**Table of density, bulk modulus, mean nearest-neighbour distance and formation energy for crystals of space group Cm**

This entry collects density, bulk modulus, mean nearest-neighbour distance and formation energy of 6 crystals of space group Cm, each obtained with PET-OMat-S+D3(BJ) in UPET.

```
crystal        density (g/cm³)  bulk modulus (GPa)  mean nearest-neighbour distance (Å)  formation energy (eV/atom)
BiSb3Te3Se3               6.71                31.4                                 2.93                     −0.2489
Bi4AsTe2Se2Br             7.62                29.6                                 2.89                     −0.2660
Sn4Se7S                   5.77                35.8                                 2.69                     −0.3981
W2MoTe3Se3                9.09                56.1                                 2.60                     −0.3468
TaNb2P3                   8.17               204.2                                 2.51                     −1.0436
GaIn4P5                   4.66                67.2                                 2.47                     −0.2212
```

- The mean nearest-neighbour distance tends to run against the bulk modulus: a higher bulk modulus usually comes with a smaller mean nearest-neighbour distance.
- The tendency does not hold for BiSb3Te3Se3 and Bi4AsTe2Se2Br. With a higher bulk modulus (31.4 GPa against 29.6 GPa), BiSb3Te3Se3 still has a larger mean nearest-neighbour distance (2.93 Å against 2.89 Å).
- TaNb2P3 has the highest bulk modulus in the table (204.2 GPa), and Bi4AsTe2Se2Br has the lowest bulk modulus (29.6 GPa).
- The mean bulk modulus is 39.0 GPa for the 3 crystals that contain tellurium and 102.4 GPa for all others.